Calculated effective hole mass, effective electron mass and minimum direct gap of crystals of space group R-3c

This table gives effective hole mass, effective electron mass and minimum direct gap for 8 crystals of space group R-3c. None of these values are measured. They come from r2SCAN calculations carried out in VASP 6.6.1. The crystal structures had been relaxed with PBEsol before these calculations. Keep in mind that the mean atomic mass is taken from the formula and is not an outcome of the calculations.

```
crystal,hole mass (mₑ),mean atomic mass (u),electron mass (mₑ),minimum direct gap (eV)
YScO3,0.8,36.37,0.72,4.439
AlBO3,1.3,17.16,0.95,6.923
AlGaO3,0.8,28.94,0.34,3.756
LuYO3,0.9,62.37,0.49,3.699
ZnSiO3,1.7,28.29,0.33,3.386
YAlO3,1.0,32.78,1.02,5.784
Ga2O3,1.4,37.49,0.25,3.683
ZrPb4O6,0.8,92.37,0.57,1.881
```

The effective electron mass and the minimum direct gap tend to go together in this table: a larger effective electron mass usually comes with a larger minimum direct gap. Compare ZrPb4O6 with AlGaO3. Although ZrPb4O6 has the larger effective electron mass (0.57 mₑ versus 0.34 mₑ), its minimum direct gap of 1.881 eV is smaller than the 3.756 eV of AlGaO3.